GPAW 26.7.0 calculations with HSE06@PBE give the minimum direct gaps of the 11 crystals that contain zinc listed here. The underlying crystal structures were obtained by relaxation with PBE. The mean atomic mass is not a calculated result but follows from the formula.

| crystal | structure | minimum direct gap (eV) | mean atomic mass (u) |
|---|---|---|---|
| Mg4ZnO5 | I4/m | 5.326 | 24.26 |
| MgZn3O4 | Pm | 2.992 | 35.56 |
| MgZn5O6 | P-4m2 | 2.641 | 37.27 |
| MgZn3Se4 | Cm | 2.339 | 67.04 |
| ZnIn4HgO8 | F-43m | 1.917 | 60.95 |
| CaZn2HgS4 | P3m1 | 1.860 | 62.46 |
| Li2Zn2AsP | R3m | 1.733 | 41.76 |
| ZnCd2Se2S | Cm | 1.627 | 80.03 |
| ZnCdTe2 | I-42d | 1.517 | 108.25 |
| Zn2TeSe | R3m | 1.258 | 84.33 |
| Zn4Te2SeS | P3m1 | 1.125 | 78.47 |

- Minimum direct gap and mean atomic mass tend to move in opposite directions across the table.
- MgZn3Se4 and Li2Zn2AsP run against this trend. The minimum direct gap of MgZn3Se4 is larger (2.339 eV against 1.733 eV), but its mean atomic mass is higher (67.04 u against 41.76 u).
- The trend also fails for ZnCdTe2 versus Zn4Te2SeS, where the larger minimum direct gap of ZnCdTe2 (1.517 eV vs. 1.125 eV) is accompanied by a higher mean atomic mass (108.25 u vs. 78.47 u).